The following table collects the band gap and mean nearest-neighbour distance for 8 crystals of space group R3m that contain selenium. Every entry comes from a calculation with rev-vdW-DF2 in VASP 6.6.1.

```
crystal       band gap (eV)  mean nearest-neighbour distance (Å)
SnPb4Te4Se             0.51                                 3.19
GeSnTeSe               0.36                                 2.87
SnPb4TeSe4             0.26                                 3.08
SnPb4SeS4              0.18                                 2.97
Ge3Sb2Te4Se2           0.00                                 2.86
Ta3NbSe8               0.00                                 2.60
Hg4SnTeSe4             0.00                                 2.88
NbVSe4                 0.00                                 2.55
```

In most rows, the mean nearest-neighbour distance is larger when the band gap is larger. This is a tendency rather than a strict rule. An exception appears with GeSnTeSe and SnPb4SeS4. Although GeSnTeSe has the larger band gap (0.36 eV against 0.18 eV), its mean nearest-neighbour distance of 2.87 Å is smaller than the 2.97 Å of SnPb4SeS4. Among the crystals, 5 contain tin. Their band gap averages 0.26 eV, and that of the other crystals averages 0.00 eV.